Calculated formation energy, mean nearest-neighbour distance and density for crystals of space group P-43m

For 12 crystals of space group P-43m, the table gives the formation energy, mean nearest-neighbour distance and density as calculated with PET-OMat-S in UPET. Unlike the other columns, the mean atomic mass is taken from the formula.

<table>
<tr><th>crystal</th><th>formation energy (eV/atom)</th><th>mean nearest-neighbour distance (Å)</th><th>mean atomic mass (u)</th><th>density (g/cm³)</th></tr>
<tr><td>Si3P4</td><td>-0.12</td><td>2.2861</td><td>29.7</td><td>2.6</td></tr>
<tr><td>Na3CaYS4</td><td>-1.36</td><td>2.7072</td><td>36.2</td><td>2.2</td></tr>
<tr><td>Mg3Zn3P4</td><td>-0.28</td><td>2.5175</td><td>39.3</td><td>3.3</td></tr>
<tr><td>Mn4Al4CoNi3Si4</td><td>-0.42</td><td>2.4306</td><td>42.2</td><td>6.2</td></tr>
<tr><td>Ti3TaC4</td><td>-0.22</td><td>2.0621</td><td>46.6</td><td>5.7</td></tr>
<tr><td>Fe4N</td><td>0.21</td><td>1.7738</td><td>47.5</td><td>7.2</td></tr>
<tr><td>V4Co4Si3Sn</td><td>-0.40</td><td>2.3616</td><td>53.5</td><td>6.3</td></tr>
<tr><td>Na3CaYSe4</td><td>-1.29</td><td>2.8273</td><td>57.1</td><td>3.0</td></tr>
<tr><td>Mg3CdSe4</td><td>-1.09</td><td>2.6092</td><td>62.7</td><td>3.8</td></tr>
<tr><td>Zn3CdSe4</td><td>-0.68</td><td>2.5191</td><td>78.1</td><td>5.2</td></tr>
<tr><td>Na3CaYTe4</td><td>-1.03</td><td>3.0341</td><td>78.7</td><td>3.4</td></tr>
<tr><td>Ti4NiPt3Si4</td><td>-0.89</td><td>2.4717</td><td>79.0</td><td>8.0</td></tr>
</table>

On the whole, the mean nearest-neighbour distance is smaller where the formation energy is higher. Mg3Zn3P4 goes against this: its formation energy is higher than that of Mn4Al4CoNi3Si4 (-0.28 eV/atom against -0.42 eV/atom), yet its mean nearest-neighbour distance is larger (2.5175 Å against 2.4306 Å).